The table below lists the electron affinity, band gap and ionisation energy of 6 films with (100) faces that contain selenium, calculated with PBE in SIESTA. The crystal structures used in these calculations had previously been relaxed with PBEsol.

```
crystal	crystal structure	film	electron affinity (eV)	band gap (eV)	ionisation energy (eV)
Zn2SeS(100)	Pmn2_1	3.9 Å	2.7	3.488	6.221
LiGaSeS(100)	Pmn2_1	3.9 Å	3.4	2.459	5.831
Zn4CdSe5(100)	I-4m2	8.1 Å	3.7	1.962	5.684
SnPb4Se5(100)	I4/mmm	4.3 Å	3.1	1.388	4.516
Cd5TeSe2S2(100)	I-4m2	8.6 Å	4.1	1.302	5.358
CdCu2GeSe4(100)	I-42m	5.7 Å	4.3	0.792	5.047
```

- Of the crystals in the table, Zn2SeS(100) has the highest ionisation energy (6.221 eV) and SnPb4Se5(100) the lowest (4.516 eV).
- A tendency can be observed for the band gap to be larger in crystals whose ionisation energy is higher, though not without exceptions.
- Compared with SnPb4Se5(100), Cd5TeSe2S2(100) has the higher ionisation energy (5.358 eV against 4.516 eV) and nevertheless the smaller band gap (1.302 eV against 1.388 eV), contrary to the tendency.
- Averaged over the 3 crystals that contain sulfur, the ionisation energy is 5.803 eV. For the others, the mean is 5.082 eV.